### Calculated values of effective electron mass and effective hole mass across crystals that contain bismuth

Below we give the effective electron mass and effective hole mass for 15 crystals that contain bismuth, as calculated with GLLB-SC in GPAW. All calculations use structures that we first relax with PBE+D3(BJ). We obtain the mean atomic mass from the chemical formula, not from the calculations.

| crystal | structure | electron mass (mₑ) | hole mass (mₑ) | mean atomic mass (u) |
|---|---|---|---|---|
| PbBi4Te7 | P-3m1 | 0.1 | 0.094 | 161.4 |
| Bi2Te3 | R-3m | 0.1 | 0.082 | 160.2 |
| Bi2Te2Se | R3m | 0.1 | 0.119 | 150.4 |
| Bi3SbTe4Se2 | Cm | 0.1 | 0.101 | 141.7 |
| Bi2Sb2Te5Se | Pm | 0.1 | 0.087 | 137.8 |
| BiSbI6 | P312 | 0.4 | 0.838 | 136.5 |
| YBiI6 | R3 | 1.9 | 2.496 | 132.4 |
| Bi2Sb2Te4SeS | Cm | 0.2 | 0.110 | 128.3 |
| BiSbTeSe2 | R3m | 0.1 | 0.151 | 123.3 |
| Bi3SbTe3S3 | Pm | 0.2 | 0.237 | 122.8 |
| BiSeCl | Pnma | 0.4 | 1.267 | 107.8 |
| BiSBr | Pnma | 0.5 | 0.848 | 107.0 |
| Bi4Sb4Te3Se3S6 | Pm | 0.2 | 0.617 | 106.8 |
| BiAsS2I2 | Pmc2_1 | 0.4 | 0.713 | 100.3 |
| Bi2SeSCl2 | Pmc2_1 | 0.7 | 0.846 | 100.0 |

- Of all entries, YBiI6 shows the largest effective hole mass, at 2.496 mₑ, while Bi2Te3 shows the smallest effective hole mass, at 0.082 mₑ.
- A larger effective electron mass mostly goes with a larger effective hole mass in this set.
- Compared with BiSbTeSe2, Bi2Sb2Te4SeS has a larger effective electron mass (0.2 mₑ against 0.1 mₑ), yet a smaller effective hole mass (0.110 mₑ against 0.151 mₑ), contrary to the trend.
- Averaged over the 9 crystals that contain tellurium, the effective hole mass is 0.178 mₑ. The other crystals give a mean of 1.168 mₑ.